### Table of mean nearest-neighbour distance and formation energy for crystals of space group I-42d

Here we collect 21 crystals of space group I-42d. For each, the mean nearest-neighbour distance and formation energy were calculated with SevenNet-l3i5, using SevenNet 0.13.0.

```
crystal   mean nearest-neighbour distance (Å)  formation energy (eV/atom)
CaGeH2O4                                1.442                      -1.827
SrGeH2O4                                1.465                      -1.840
BaGeH2O4                                1.489                      -1.822
Mg2SiO4                                 1.750                      -2.772
Si2GeN4                                 1.767                      -0.706
Mg2GeO4                                 1.840                      -2.297
AlCuO2                                  1.876                      -1.864
Mg2TiO4                                 1.880                      -2.836
Mg2SnO4                                 1.982                      -2.133
CaGeN2                                  2.022                      -0.667
SiS2                                    2.151                      -0.637
AlCuS2                                  2.289                      -0.822
AgGaS2                                  2.380                      -0.516
ZnSiAs2                                 2.416                      -0.198
CdGeP2                                  2.418                      -0.106
CdSiAs2                                 2.465                      -0.137
AlAuSe2                                 2.501                      -0.443
GaAgSe2                                 2.516                      -0.454
AlCuTe2                                 2.613                      -0.362
InCuTe2                                 2.670                      -0.287
CdSnAs2                                 2.671                      -0.144
```

CdGeP2 has the highest formation energy of the table, -0.106 eV/atom. At the other end is Mg2TiO4, with -2.836 eV/atom. Crystals with a larger mean nearest-neighbour distance mostly have a higher formation energy as well, although this is a tendency rather than a strict rule. An exception appears with Mg2TiO4 and CaGeH2O4. The formation energy of Mg2TiO4 is lower (-2.836 eV/atom, against -1.827 eV/atom for CaGeH2O4), even though Mg2TiO4 has the larger mean nearest-neighbour distance (1.880 Å, against 1.442 Å). The series Mg2SiO4 -2.772 eV/atom, Mg2GeO4 -2.297 eV/atom, Mg2SnO4 -2.133 eV/atom changes only one element, taken from successive rows of one group. The formation energy grows at every step.